**Crystals of two elements compared by maximum zone-centre phonon frequency without LO shift and transverse speed of sound**

For 9 crystals of two elements, we calculated the maximum zone-centre phonon frequency without LO shift and transverse speed of sound with PET-OMAD-S in UPET, and the results are listed in the table.

```
crystal	structure	max. phonon at Γ, no LO shift (cm⁻¹)	transverse speed of sound (km/s)
LiF	rock salt	287.51	4.6
TiO2	C2/m	825.27	4.1
Al3Ru2	I4/mmm	390.94	3.7
NbPt	Pmma	207.79	2.6
Nb2Mo	Fmmm	198.48	2.2
Ti3Hg	Cu3Au type	244.91	2.0
LuS	rock salt	240.56	1.9
Sr2Sn	Pnma	138.84	1.8
CuI	zinc blende	143.57	1.6
```

A higher transverse speed of sound usually goes with a higher maximum zone-centre phonon frequency without LO shift in this table. This is a tendency, and it has exceptions. The tendency does not hold everywhere. Take NbPt and Ti3Hg: NbPt has the higher transverse speed of sound, 2.6 km/s against 2.0 km/s, but its maximum zone-centre phonon frequency without LO shift of 207.79 cm⁻¹ is lower than the 244.91 cm⁻¹ of Ti3Hg. Another pair that goes against the trend is Nb2Mo and LuS. The transverse speed of sound of Nb2Mo is higher, 2.2 km/s versus 1.9 km/s, but its maximum zone-centre phonon frequency without LO shift of 198.48 cm⁻¹ is lower than the 240.56 cm⁻¹ of LuS. The maximum zone-centre phonon frequency without LO shift runs from 138.84 cm⁻¹ for Sr2Sn up to 825.27 cm⁻¹ for TiO2.